### The volume per atom and transverse speed of sound of crystals that contain molybdenum

In this example, UPET 0.3.1 and PET-OMAD-S were used to calculate the volume per atom and transverse speed of sound for 11 crystals that contain molybdenum, and the results are collected in the table below.

```
crystal,structure,volume per atom (Å³),transverse speed of sound (km/s)
WMoO6,P6/mmm,14.99,4.5
MoSiGe,I4mm,14.03,4.3
ZrTaMoSi6,P2,14.51,4.1
TiMo2N,P4/nmm,12.49,3.7
GaMo6Sb,Pm-3,15.50,3.5
Al2W3Mo3,R32,15.04,3.3
Al4RuMo,Cmmm,14.35,3.1
TiMo7,P2/m,15.30,2.9
NbMo2,CdI2 type,15.96,2.8
W3Mo,Fm-3m,15.61,2.6
ScNbVMo,Pm,16.39,2.3
```

Looking down the column, ScNbVMo has the largest volume per atom in the table (16.39 Å³), while TiMo2N has the smallest (12.49 Å³). As a general pattern, the volume per atom tends to be smaller where the transverse speed of sound is higher. Some crystals may not follow it. Not every pair follows it. Compare WMoO6 and TiMo2N: the transverse speed of sound of WMoO6 is 4.5 km/s, that of TiMo2N is 3.7 km/s, but for the volume per atom we find 14.99 Å³ for WMoO6 and 12.49 Å³ for TiMo2N, so the volume per atom of WMoO6 is larger.